# Table of ionisation energy, electron affinity and minimum direct gap for films with (010) faces

We calculated the ionisation energy, electron affinity and minimum direct gap of 10 films with (010) faces with LDA, using CP2K 2026.2. The table collects the results. All structures were first relaxed with PBEsol. The calculations here then started from them.

| crystal | crystal structure | film | ionisation energy (eV) | electron affinity (eV) | minimum direct gap (eV) |
|---|---|---|---|---|---|
| La2MgTiO6(010) | P2_1/c | 8.4 Å | 6.18 | 3.18 | 3.047 |
| AlBN2(010) | Pmc2_1 | 10.0 Å | 5.45 | 3.37 | 2.174 |
| GaAl3N4(010) | Cm | 4.7 Å | 5.67 | 3.85 | 1.820 |
| Al4Sb3As(010) | Cm | 4.3 Å | 5.42 | 3.90 | 1.672 |
| Al3InN4(010) | Cm | 8.0 Å | 5.72 | 4.10 | 1.626 |
| Ga4InAs2P3(010) | Cm | 7.9 Å | 5.23 | 4.20 | 1.277 |
| ScInN2(010) | C2/m | 6.5 Å | 4.72 | 4.41 | 0.311 |
| Al2In2As3P(010) | Cm | 10.3 Å | 5.26 | 4.42 | 1.193 |
| GaAlAs2(010) | Cm | 10.1 Å | 5.18 | 4.45 | 1.167 |
| TiO2(010) | Pbca | 4.6 Å | 8.44 | 5.12 | 3.367 |

- Crystals with a higher ionisation energy mostly have a larger minimum direct gap too.
- AlBN2(010) and Al3InN4(010) are one counterexample. The ionisation energy of Al3InN4(010) (5.72 eV) is higher than that of AlBN2(010) (5.45 eV), but the minimum direct gap of Al3InN4(010) (1.626 eV) is smaller than that of AlBN2(010) (2.174 eV).
- The ionisation energy ranges from 4.72 eV for ScInN2(010) up to 8.44 eV for TiO2(010).